**Crystals of space group P3m1 that contain selenium: computed net spin moment per atom and density**

In the following table, 7 crystals of space group P3m1 that contain selenium are compared by their net spin moment per atom and density, each value calculated with PBEsol in SIESTA.

```
crystal	net moment per atom (μB)	density (g/cm³)
Mn2SeS	2.5	3.98
Mn6TeSe4S	2.5	4.41
Mn2TeSe	2.5	4.74
MnCuSe2	1.1	5.22
FeCuSe2	0.9	5.46
ZnCoSeO	0.7	5.74
CoCuSe2	0.3	5.96
```

Where the density is higher, the net spin moment per atom is mostly smaller. The 4 crystals that contain manganese have a mean density of 4.59 g/cm³, the others one of 5.72 g/cm³.